For 12 crystals that contain tin I calculated the mean nearest-neighbour distance, Young's modulus, density and elastic constant C12 with r2SCAN in the unnamed code. The results are in the table that follows. These calculations do not show whether all of these crystals can be made. Some of them exist only on paper.

| crystal | structure | mean nearest-neighbour distance (Å) | Young's modulus (GPa) | density (g/cm³) | C12 (GPa) |
|---|---|---|---|---|---|
| SnO2 | I-42d | 1.943 | 15 | 3.731 | 1 |
| Cu2SiSnP4 | I-4 | 2.293 | 67 | 4.275 | 88 |
| CsSnI3 | cubic perovskite | 3.369 | 23 | 4.357 | 5 |
| SiSn | R-3m | 2.555 | 72 | 4.496 | 37 |
| SiSn5 | P-3m1 | 2.721 | 71 | 5.277 | 28 |
| CaSn3Se4 | Pm-3m | 3.002 | 76 | 5.462 | 15 |
| Ge3Sn5 | P-43m | 2.690 | 79 | 5.538 | 35 |
| Sc2FeGe2Sn4 | I4/mmm | 2.657 | 82 | 6.654 | 65 |
| NiAgSn2 | P-3m1 | 2.634 | 98 | 8.472 | 70 |
| MnNi2Sn | Heusler | 2.607 | 128 | 8.860 | 142 |
| FeSn | CsCl type | 2.679 | 126 | 9.794 | 101 |
| InAuPdSn | P3m1 | 2.753 | 59 | 10.509 | 96 |

I see a tendency for the density to follow the Young's modulus: where the Young's modulus is higher, the density is mostly higher too. I find that Ge3Sn5 and InAuPdSn break the tendency. Ge3Sn5 has the higher Young's modulus (79 GPa to 59 GPa), while its density, 5.538 g/cm³, is lower than that of InAuPdSn, 10.509 g/cm³. I find the highest Young's modulus for MnNi2Sn, 128 GPa, and the lowest Young's modulus for SnO2, 15 GPa.